**Crystals that contain lead, mean nearest-neighbour distance and density**

The table gives mean nearest-neighbour distance and density for 19 crystals that contain lead, calculated with PET-OMat-S in UPET. The mean atomic masses are fixed by the formulas and were not calculated.

```
crystal       structure  mean atomic mass (u)  mean nearest-neighbour distance (Å)  density (g/cm³)
Si2GePbO8          P3m1                  38.7                                1.671             2.97
Co2PdPbO4          P2/m                  61.9                                1.995             8.75
Ba2TiPbO6         Fm-3m                  62.6                                2.205             7.08
BaSn2PbO6          Amm2                  67.8                                2.191             7.75
ScTaPb2O6          Pmm2                  73.6                                2.060             8.61
ScTaPb2O6         Fm-3m                  73.6                                2.190             8.86
TiRePb2O6         Fm-3m                  74.4                                2.165             9.63
LiPbN          P4_2/mmc                  76.0                                2.165             7.21
SiGe6Pb            Amm2                  83.9                                2.524             5.43
SiGe2Pb              Cm                  95.1                                2.512             5.79
CdPbS2               Cm                  95.9                                2.806             6.67
SnPbSeS            Amm2                 109.2                                2.727             6.52
ZnCdSnPb2Se5         Cm                 110.6                                2.760             6.79
CdPbSe2             R3m                 119.4                                2.785             5.72
Ge2Pb5C3           Imm2                 121.7                                2.426             8.37
MgZnPb2Te4           Cm                 126.8                                2.826             6.04
Pb2SeS             P2/m                 131.4                                3.036             7.65
GdRu2Pb2         I4/mmm                 154.8                                2.825            11.05
GeSnPb3             R3m                 162.6                                2.842             7.09
```

At the ends of the density range stand Si2GePbO8, with 2.97 g/cm³, and GdRu2Pb2, with 11.05 g/cm³. In these data, density does not follow mean nearest-neighbour distance in any clear way.

CdPbSe2 and GdRu2Pb2 match in mean nearest-neighbour distance (2.785 Å against 2.825 Å) but not in density (5.72 g/cm³ against 11.05 g/cm³). The 3 crystals that contain silicon have a mean density of 4.73 g/cm³, the others one of 7.74 g/cm³.